Worked example: volume per atom, formation energy and density of crystals that contain nickel

Here we look at 9 crystals that contain nickel. Their volume per atom, formation energy and density were calculated with LDA, using SIESTA 5.4.2, and are collected in the table. The mean atomic mass is not a result of the calculations. It follows directly from the chemical formula.

```
crystal        structure  mean atomic mass (u)  volume per atom (Å³)  formation energy (eV/atom)  density (g/cm³)
In2Ni3Ag3Sb2        Pmm2                 97.28                18.354                      0.1148              8.8
In2Ni3Cu3Sb2        Pmm2                 83.99                15.601                      0.0398              8.9
Ni4CuAgSnSb        I-4m2                 80.83                13.286                     −0.0382             10.1
NiAs2               Pnnm                 69.51                15.847                     −0.2524              7.3
Ni3Ge         Cu3Au type                 62.18                10.720                     −0.3318              9.6
NiReP               Pnma                 91.96                11.631                     −0.3509             13.1
Co2Ni3Si10          Immm                 38.32                12.490                     −0.5541              5.1
Al3NiCuIr           P4mm                 65.90                12.274                     −0.6712              8.9
Li4Co3NiO8          R-3m                 24.45                 7.724                     −1.7984              5.3
```

- The largest volume per atom in the table is that of In2Ni3Ag3Sb2, at 18.354 Å³. At the other end stands Li4Co3NiO8, with 7.724 Å³.
- Crystals with a larger volume per atom mostly have a higher formation energy as well.
- Check Co2Ni3Si10 and Ni3Ge for yourself. Co2Ni3Si10 has the larger volume per atom (12.490 Å³, against 10.720 Å³ for Ni3Ge), yet its formation energy (−0.5541 eV/atom) is lower than that of Ni3Ge (−0.3318 eV/atom).
- The 3 crystals that contain antimony have a mean volume per atom of 15.747 Å³. The others have a mean of 11.781 Å³.